## Calculated mean nearest-neighbour distance and density of states near the Fermi level of crystals that contain tin

Calculations with rev-vdW-DF2 in Quantum ESPRESSO provided the mean nearest-neighbour distance and density of states near the Fermi level of 11 crystals that contain tin, which are summarized in the table below.

| crystal | mean nearest-neighbour distance (Å) | DOS within 0.2 eV of the Fermi level (states/eV per atom) |
|---|---|---|
| CdGe2SnO5 (P3m1) | 2.1138 | 0.1 |
| SiSnSbN (P3m1) | 2.1183 | 0.1 |
| HgSnS2 (P-6m2) | 2.5675 | 0.2 |
| GeSn4C3 (Pmm2) | 2.2503 | 0.2 |
| TaSn2S6 (P-3m1) | 2.5482 | 0.2 |
| Sn3Te2Se4 (P-3m1) | 2.8285 | 0.3 |
| Ge2Sn3C (P3m1) | 2.3762 | 0.3 |
| ZnSnTe2 (P4mm) | 2.8373 | 0.4 |
| TaSnS4 (P2/m) | 2.4945 | 0.4 |
| TaSnTe2S2 (P-6m2) | 2.7346 | 0.6 |
| NbSnSe3S (P3m1) | 2.6411 | 0.6 |

The mean nearest-neighbour distance ranges from 2.1138 Å for CdGe2SnO5 to 2.8373 Å for ZnSnTe2. There is a general tendency for the mean nearest-neighbour distance to be larger in crystals whose density of states near the Fermi level is higher. Against this trend, Ge2Sn3C has a higher density of states near the Fermi level than HgSnS2 (0.3 states/eV per atom versus 0.2 states/eV per atom), and still the mean nearest-neighbour distance of Ge2Sn3C is smaller: 2.3762 Å against 2.5675 Å. A further exception appears for TaSnS4 and Sn3Te2Se4. Here TaSnS4 has a higher density of states near the Fermi level, 0.4 states/eV per atom compared with 0.3 states/eV per atom, but a mean nearest-neighbour distance that is smaller, 2.4945 Å compared with 2.8285 Å.